The table lists the band gap and lattice parameter a of 15 crystals with the half-Heusler structure, calculated with SCAN in GPAW.

```
crystal,band gap (eV),a (Å)
YNiSb,0.435,6.2874
TiCoSb,1.228,5.8176
HfNiSn,0.504,6.0336
TiCoBi,1.069,5.9459
TiInAu,0.655,6.2438
NbGaPt,0.827,5.9754
MgCuSn,0.000,6.1451
ZrTeO,0.888,6.3420
HfNiGe,0.746,5.7811
TiNiSn,0.545,5.8743
HfInAu,0.660,6.3748
HfNiSi,0.907,5.7277
TiCoP,1.698,5.4125
LiMgSn,0.000,6.3758
TiCoAs,1.553,5.5472
```

Crystals with a larger band gap generally have a smaller lattice parameter a. Take ZrTeO and TiNiSn. The band gap of ZrTeO is larger, 0.888 eV against 0.545 eV, but its lattice parameter a, 6.3420 Å, is larger than that of TiNiSn, 5.8743 Å. Of the entries, 4 contain cobalt. Their band gap averages 1.387 eV, against 0.561 eV for the others. In the series HfNiSi 0.907 eV, HfNiGe 0.746 eV, HfNiSn 0.504 eV, where one element moves down its group of the periodic table, the band gap falls at each step.